# Calculated work function and density of states near the Fermi level of films with (11-20) faces

Below are 14 films with (11-20) faces with their work function and density of states near the Fermi level. All values were calculated with PBE using CP2K. All geometries were relaxed with PBEsol first, and the values here were calculated on those.

```
crystal          crystal structure   film  work function (eV)  DOS within 0.2 eV of the Fermi level (states/eV per atom)
Ag(11-20)                      hcp  8.6 Å                4.20                                                       0.26
Si3C(11-20)                    R3m  8.2 Å                4.67                                                       0.28
ZrHfC2(11-20)                 R-3m  9.8 Å                3.41                                                       0.33
Al3NiCu(11-20)                P3m1  6.1 Å                4.52                                                       0.36
W2CO(11-20)                   P3m1  5.9 Å                4.30                                                       0.40
TiWC2(11-20)                  R-3m  7.6 Å                4.13                                                       0.51
Hf2HC(11-20)                  R-3m  9.8 Å                3.38                                                       0.51
LiOsO3(11-20)                  R3c  5.0 Å                5.10                                                       0.55
HfNbCN(11-20)                 P3m1  7.7 Å                3.79                                                       0.61
LaTiAl4(11-20)              P6/mmm  6.7 Å                3.92                                                       0.67
SrMn2As2(11-20)              P-3m1  4.0 Å                3.39                                                       0.67
RuW(11-20)                    R-3m  5.5 Å                4.37                                                       1.12
IrRu(11-20)                WC type  8.1 Å                4.81                                                       1.51
PdIr(11-20)                   R-3m  5.4 Å                4.98                                                       1.60
```

Among these, LiOsO3(11-20) has the largest work function (5.10 eV) and Hf2HC(11-20) has the smallest work function (3.38 eV). In this table, the density of states near the Fermi level and the work function don't seem to be related in any clear way. For the 3 crystals that contain hafnium, the mean work function comes to 3.53 eV. The remaining crystals average 4.40 eV.